Mean nearest-neighbour distance, minimum optical phonon frequency and maximum zone-centre phonon frequency without LO shift for a set of crystals of space group Fmmm

Calculations with EAM, performed in LAMMPS, yield the mean nearest-neighbour distance, minimum optical phonon frequency and maximum zone-centre phonon frequency without LO shift of the 7 crystals of space group Fmmm listed below.

```
crystal    mean nearest-neighbour distance (Å)  min. optical phonon at Γ (cm⁻¹)  max. phonon at Γ, no LO shift (cm⁻¹)
AlW6                                     2.732                               40                                   270
Fe2Co3Pd3                                2.621                               68                                   268
Ta2W                                     2.790                               76                                   179
Fe2Co3Ni3                                2.508                              107                                   312
TaW6                                     2.740                               51                                   231
Ta3W2                                    2.768                               54                                   207
Fe2Co3Pt3                                2.583                               57                                   257
```

Of all crystals listed, Ta2W has the largest mean nearest-neighbour distance (2.790 Å) and Fe2Co3Ni3 the smallest (2.508 Å). Crystals with a larger mean nearest-neighbour distance tend to have a lower maximum zone-centre phonon frequency without LO shift. An exception is AlW6 compared with Fe2Co3Pt3. Although AlW6 has the larger mean nearest-neighbour distance, 2.732 Å against 2.583 Å, its maximum zone-centre phonon frequency without LO shift of 270 cm⁻¹ is higher than the 257 cm⁻¹ of Fe2Co3Pt3.